Table of electron affinity, ionisation energy and band gap for films with (010) faces

The following table gives calculated values of electron affinity, ionisation energy and band gap for 10 films with (010) faces. All calculations used PBE and were run in GPAW. Structural relaxation was carried out separately, with PBEsol, prior to these calculations.

| crystal | crystal structure | film | electron affinity (eV) | ionisation energy (eV) | band gap (eV) |
|---|---|---|---|---|---|
| Hg2SeS(010) | Cm | 10.6 Å | 4.7 | 5.42 | 0.75 |
| ZrTiO4(010) | Pc | 5.0 Å | 4.5 | 7.67 | 3.19 |
| PdPtSe4(010) | P2_1/c | 11.8 Å | 4.4 | 4.55 | 0.17 |
| SnS(010) | Pnma | 6.0 Å | 4.2 | 4.88 | 0.69 |
| Al2Ga4Sb3As3(010) | Cm | 18.8 Å | 4.2 | 4.50 | 0.33 |
| MgCdSe2(010) | Pmn2_1 | 8.5 Å | 4.0 | 6.12 | 2.16 |
| AlGa2AsP2(010) | Cm | 3.9 Å | 3.7 | 5.60 | 1.88 |
| Sc2Ge2Te3Se2(010) | Cm | 5.7 Å | 3.5 | 4.70 | 1.16 |
| ZrS2(010) | P2_1/c | 9.5 Å | 3.3 | 4.12 | 0.79 |
| SrF2(010) | Pnma | 3.8 Å | 1.5 | 8.39 | 6.85 |

Crystals with a larger band gap tend to have a higher ionisation energy as well. Compare Sc2Ge2Te3Se2(010) and Hg2SeS(010): the band gap is 1.16 eV for Sc2Ge2Te3Se2(010) and 0.75 eV for Hg2SeS(010), so Sc2Ge2Te3Se2(010) has the larger band gap. Its ionisation energy, however, is lower: 4.70 eV against 5.42 eV.

A further exception is ZrS2(010). Its band gap is larger than that of PdPtSe4(010) (0.79 eV against 0.17 eV), yet its ionisation energy is lower (4.12 eV against 4.55 eV). The band gap is largest for SrF2(010) and smallest for PdPtSe4(010), at 6.85 eV and 0.17 eV respectively.